# Memo on mean nearest-neighbour distance, density, longitudinal speed of sound and elastic constant C11 of crystals that contain nickel

For 10 crystals that contain nickel I calculated the mean nearest-neighbour distance, density, longitudinal speed of sound and elastic constant C11 with SevenNet-l3i5 in SevenNet. The results are in the table that follows.

```
crystal	structure	mean nearest-neighbour distance (Å)	density (g/cm³)	longitudinal speed of sound (km/s)	C11 (GPa)
Co2NiPt12	I4/m	2.7210	18.74	4.37	340.3
Mn3Ni3Ge2	R-3m	2.4172	8.80	4.82	279.3
MnFeNi3Pt3	P-4m2	2.5579	14.28	4.86	303.5
Ni9Sn2Sb	I4/mmm	2.6023	9.47	5.01	223.9
Ni3Pd3Si2Ge	P-6	2.4012	8.78	5.17	228.1
FeNiIr2	P-6m2	2.5421	16.48	5.24	473.0
AlCoNi	half-Heusler	2.3528	5.99	5.47	182.4
MnNi	CsCl type	2.5265	7.60	5.77	206.5
Ni3Si	Cu3Au type	2.4726	7.93	6.30	279.9
TiNi3	Cu3Au type	2.5501	7.93	6.37	294.6
```

FeNiIr2 has the highest elastic constant C11 in the table, at 473.0 GPa, and AlCoNi the lowest elastic constant C11, at 182.4 GPa. I see a tendency for the elastic constant C11 to follow the density: where the density is higher, the elastic constant C11 is mostly higher too. Not every crystal fits. Compared with TiNi3, Ni9Sn2Sb has a higher density (9.47 g/cm³ versus 7.93 g/cm³) but a lower elastic constant C11 (223.9 GPa versus 294.6 GPa).